Distance to the site's neighbours, density of states near the Fermi level and change in volume per atom of point defects in crystals that contain copper

This table covers 8 point defects in crystals that contain copper. Its columns give the distance to the site's neighbours, density of states near the Fermi level and change in volume per atom, computed with r2SCAN using the unnamed plane-wave code.

```
crystal  crystal structure                      defect  mean distance to neighbours (Å)  DOS within 0.4 eV of the Fermi level (states/eV per atom)  change in volume (%)
Ba2CuO3               Immm   N-doped, cell of 30 atoms                             1.98                                                        0.1                  0.97
CaCuO2              P4/mmm   F-doped, cell of 32 atoms                             2.01                                                        0.2                  0.91
HfCu2P2              P-3m1  Ta-doped, cell of 30 atoms                             2.61                                                        0.2                 -0.94
Cu                     fcc  In-doped, cell of 27 atoms                             2.61                                                        0.3                  3.08
Al2Cu               I4/mcm                    12.5% Cd                             2.68                                                        0.3                  4.15
Cu3AsS4              I-42m  Si-doped, cell of 32 atoms                             2.15                                                        0.3                 -1.05
KCu4S3              P4/mmm  Ba-doped, cell of 32 atoms                             3.57                                                        0.4                 -0.47
CuPt                  R-3m  Au-doped, cell of 32 atoms                             2.71                                                        0.5                  0.51
```

In the table, Ba-doped KCu4S3 has the largest distance to the site's neighbours. That value is 3.57 Å. At the other end sits N-doped Ba2CuO3, with 1.98 Å. Put the distance to the site's neighbours next to the density of states near the Fermi level. Where the distance to the site's neighbours is larger, the density of states near the Fermi level is mostly higher as well. Not every pair follows this. For Ta-doped HfCu2P2, the distance to the site's neighbours is 2.61 Å, above the 2.15 Å of Si-doped Cu3AsS4. But the density of states near the Fermi level of Ta-doped HfCu2P2 is 0.2 states/eV per atom, which is lower than the 0.3 states/eV per atom of Si-doped Cu3AsS4. Al2Cu with 12.5% Cd and Au-doped CuPt almost match in distance to the site's neighbours: 2.68 Å against 2.71 Å. In density of states near the Fermi level they differ clearly: 0.3 states/eV per atom against 0.5 states/eV per atom.